We calculated the band gaps of 15 crystals that contain carbon with HSEsol. The calculations were run in VASP. The results are in the table. The crystal structures were relaxed with PBEsol before these calculations. The mean atomic mass follows from the formula alone. It is not a result of the calculations.

| crystal | mean atomic mass (u) | band gap (eV) |
|---|---|---|
| CsLu2AsC (P4mm) | 114 | 1.261 |
| SiPbC2 (P3m1) | 65 | 1.217 |
| SiC (P3m1) | 20 | 2.618 |
| SnC (wurtzite) | 65 | 1.843 |
| Al4C3 (R-3m) | 21 | 2.145 |
| CO2 (Fd-3m) | 15 | 5.895 |
| B4C3 (R-3m) | 11 | 1.835 |
| Ge3C5 (P-43m) | 35 | 1.983 |
| Mg2Sc2GaInC4 (I-42m) | 37 | 1.463 |
| Si5Sn2C (Cmm2) | 49 | 0.000 |
| SnC (P3m1) | 65 | 1.712 |
| Sb6Se5C5 (Cm) | 74 | 0.000 |
| TiSiC2 (R3m) | 25 | 2.030 |
| TiSnC2 (P-4m2) | 48 | 1.406 |
| TiSi3C4 (P-4m2) | 23 | 1.857 |

Crystals with a higher mean atomic mass mostly have a smaller band gap. This is a trend, not a strict rule. TiSiC2 and B4C3 go against this trend. The mean atomic mass of TiSiC2 is higher (25 u against 11 u). But its band gap is larger (2.030 eV against 1.835 eV).